# Exercise: effective hole mass and minimum direct gap for a set of crystals of three elements

The values in the table were not taken from experiment but calculated with optB86b-vdW in VASP 6.6.1: they gave the effective hole mass and minimum direct gap of 10 crystals of three elements. All crystal structures had been relaxed beforehand with rev-vdW-DF2.

\begin{tabular}{lrrr}
\hline
crystal & structure & hole mass (mₑ) & minimum direct gap (eV) \\
\hline
AlBN2 & Pmm2 & 1.7 & 2.8 \\
BSbN2 & P-3m1 & 0.6 & 2.2 \\
B6PN5 & R32 & 0.5 & 2.0 \\
B6AsN5 & R32 & 0.4 & 1.7 \\
MgSnS2 & P4mm & 0.7 & 1.2 \\
B6SbN5 & R32 & 0.4 & 1.0 \\
MoTeSe & C2/m & 1.6 & 1.0 \\
Mo2Te3Se & Imm2 & 1.4 & 0.9 \\
AlBP2 & Pmm2 & 0.5 & 0.9 \\
AlBAs2 & Pmm2 & 0.5 & 0.8 \\
\hline
\end{tabular}

Knowing the minimum direct gap of a crystal in this set did not tell us much about its effective hole mass. Taking only the 7 crystals that contain boron, we obtained a mean effective hole mass of 0.7 mₑ, compared with 1.2 mₑ for all others.